Each of the 7 elemental crystals below is given with its density and volume per atom. These were calculated with PBE+D4 in VASP.

| crystal | structure | density (g/cm³) | volume per atom (Å³) |
|---|---|---|---|
| Sc | bcc | 3.1 | 24.13 |
| Se | R-3 | 5.2 | 25.00 |
| Pb | bcc | 11.4 | 30.15 |
| Hf | C2/m | 13.4 | 22.10 |
| Au | bcc | 18.8 | 17.40 |
| W | fcc | 18.9 | 16.12 |
| Pt | Immm | 21.1 | 15.35 |

Where the density is higher, the volume per atom is mostly smaller. Not every pair fits. For Pb the density is 11.4 g/cm³, for Sc it is 3.1 g/cm³, so Pb has the higher density. Its volume per atom, 30.15 Å³, is still larger than that of Sc, 24.13 Å³. Although its atoms take up more room, Pb is denser than Sc. The mean atomic mass decides this. It is 207 u for Pb and 45 u for Sc. Density equals mean atomic mass over volume per atom. The density is highest for Pt (21.1 g/cm³) and lowest for Sc (3.1 g/cm³).